Crystals that contain oxygen: bulk modulus and shear modulus

This table covers 7 crystals that contain oxygen. Listed are bulk modulus and shear modulus, calculated at the SevenNet-0 level with SevenNet 0.13.0. Mean atomic mass comes directly from the chemical formula, not from the calculations.

\begin{tabular}{lrrrr}
\hline
crystal & structure & bulk modulus (GPa) & shear modulus (GPa) & mean atomic mass (u) \\
\hline
KNaTaNbO6 & Pmmm & 180.66 & 100.31 & 43.19 \\
Si6GeSnO16 & C2 & 14.44 & 28.41 & 25.66 \\
In2Sn2IBrO6 & Fmmm & 90.37 & 37.31 & 64.15 \\
CaTiO2F2 & R3m & 126.29 & 28.59 & 26.32 \\
BaSrTiNbO6 & P4mm & 159.05 & 77.85 & 46.17 \\
AlGa3O6 & R3 & 206.04 & 85.36 & 33.21 \\
Sn4Bi3SbO14 & R-3m & 153.98 & 65.70 & 65.80 \\
\hline
\end{tabular}

The highest shear modulus in the table belongs to KNaTaNbO6 at 100.31 GPa, the lowest to Si6GeSnO16 at 28.41 GPa. Crystals with a higher shear modulus mostly have a higher bulk modulus as well. Compare KNaTaNbO6 and AlGa3O6: KNaTaNbO6 has the higher shear modulus (100.31 GPa, 85.36 GPa), yet its bulk modulus of 180.66 GPa is lower than that of AlGa3O6, 206.04 GPa.